**Computed values of volume per atom and net spin moment per atom for crystals of space group P-3m1**

For this report I calculated the volume per atom and net spin moment per atom of 6 crystals of space group P-3m1 with r2SCAN+rVV10, using the unnamed code, and the results are collected in the table.

| crystal | volume per atom (Å³) | net moment per atom (μB) |
|---|---|---|
| Ga2Ni9Ge | 10.95 | 0.2 |
| Ga2CoS4 | 18.99 | 0.1 |
| CrGa2S4 | 20.20 | 0.6 |
| MnGa2S4 | 20.58 | 0.7 |
| Ga2Fe2Se5 | 21.95 | 0.9 |
| CrTe2 | 26.00 | 0.9 |

Crystals with a larger volume per atom mostly have a larger net spin moment per atom as well, though this is a tendency and not a strict rule. For Ga2CoS4 and Ga2Ni9Ge, the relation is reversed. The volume per atom of Ga2CoS4 is larger (18.99 Å³ against 10.95 Å³), but its net spin moment per atom is smaller (0.1 μB against 0.2 μB).